Crystals of four elements: calculated Young's modulus, Debye temperature and Poisson's ratio

The table below gives Young's modulus, Debye temperature and Poisson's ratio for 13 crystals of four elements. All values were obtained from SevenNet-0 calculations carried out in SevenNet.

```
crystal      structure  Young's modulus (GPa)  elastic Debye temperature (K)  Poisson's ratio
Mn2Al2SiGe        P4mm                   63.6                            292           0.4103
LuAl2GaO6           R3                  217.5                            553           0.2990
In2CuAg4Pd        Pmm2                   46.0                            167           0.4198
YScInN3           Imm2                  206.1                            508           0.2929
NaLi4Ag3S4       P-43m                   36.2                            239           0.3669
Ba2ZrRuO6       P4/mmm                  188.2                            458           0.2897
TaWMoSi6            Cm                  173.2                            386           0.3554
Y2TiNiO6        P2_1/c                  176.7                            517           0.3079
Ba2SrZr3O9        Pmm2                  202.4                            501           0.2697
Sr2NbSnO6       P4/mmm                  179.8                            481           0.2865
MgHf2ZnO6           R3                  148.4                            396           0.3370
HfTiPb2O6        Fm-3m                  155.8                            355           0.3465
Cs4Sn3PbF12      Im-3m                   42.7                            214           0.3327
```

Of all entries, LuAl2GaO6 shows the highest Young's modulus and NaLi4Ag3S4 the lowest, at 217.5 GPa and 36.2 GPa respectively. Crystals with a higher Debye temperature tend to have a higher Young's modulus as well, although the trend is not strict. Compared with In2CuAg4Pd, NaLi4Ag3S4 has a higher Debye temperature (239 K versus 167 K) but a Young's modulus that is lower (36.2 GPa versus 46.0 GPa), contrary to the general tendency. The tendency likewise fails for Y2TiNiO6 and Ba2ZrRuO6. At 517 K, the Debye temperature of Y2TiNiO6 is higher than the 458 K of Ba2ZrRuO6, while its Young's modulus, at 176.7 GPa, is lower than that of Ba2ZrRuO6 (188.2 GPa).

Calculations of this kind do not show whether all of these crystals can be made, and some of them exist only on paper.